### Crystals of space group Immm that contain oxygen: shear modulus and minimum optical phonon frequency

For 6 crystals of space group Immm that contain oxygen, I computed the shear modulus and minimum optical phonon frequency with the unnamed plane-wave code at the r2SCAN level, and the results are collected in the following table.

```
crystal    shear modulus (GPa)  min. optical phonon at Γ (cm⁻¹)
Si3SnO8                    162                            −47.8
Hf3TiO8                    109                             61.3
Li2NiO2                     58                            281.9
SiGe2SnO8                  130                             30.0
Hf2GeSnO8                  109                             56.5
ZrTiGe2O8                  121                             72.8
```

A higher minimum optical phonon frequency usually goes with a lower shear modulus in this table. The tendency does not hold for ZrTiGe2O8 and Hf2GeSnO8. The minimum optical phonon frequency is 72.8 cm⁻¹ for ZrTiGe2O8 and 56.5 cm⁻¹ for Hf2GeSnO8, so it is higher for ZrTiGe2O8, whereas the shear modulus of ZrTiGe2O8 (121 GPa) is higher than that of Hf2GeSnO8 (109 GPa).

Where the table gives a phonon frequency with a minus sign, the frequency is in fact imaginary. Such a mode means that the crystal is not stable in the form I computed.